Each row of the table below is one of 10 crystals of four elements. The columns give the density, shear modulus and longitudinal speed of sound, which we calculated with r2SCAN in the unnamed plane-wave code.

| crystal | structure | density (g/cm³) | shear modulus (GPa) | longitudinal speed of sound (km/s) |
|---|---|---|---|---|
| LuYB4C4 | P4/m | 5.926 | 130 | 7.81 |
| AlGaPN | P222_1 | 3.886 | 74 | 7.60 |
| CaHf2PbO6 | P4/mmm | 8.394 | 91 | 5.96 |
| Sc2PdPtSb2 | P-4m2 | 8.244 | 55 | 4.79 |
| Mn2CdReGe2 | Cccm | 8.605 | 56 | 4.65 |
| In4SbAsP2 | Amm2 | 5.194 | 28 | 4.27 |
| GaInAg2S4 | I-4 | 4.761 | 17 | 4.26 |
| Th4As3PTe4 | I-42m | 8.552 | 38 | 3.87 |
| ZnAlInSe4 | I-4 | 4.830 | 23 | 3.82 |
| CsRbSnCl6 | F-43m | 3.305 | 7 | 2.59 |

As a rule, a higher longitudinal speed of sound went along with a higher shear modulus in this table. The rule was a tendency, and it had exceptions. The trend breaks for AlGaPN and CaHf2PbO6. Although the longitudinal speed of sound of AlGaPN is higher (7.60 km/s, compared with 5.96 km/s for CaHf2PbO6), the shear modulus of AlGaPN is lower (74 GPa, compared with 91 GPa).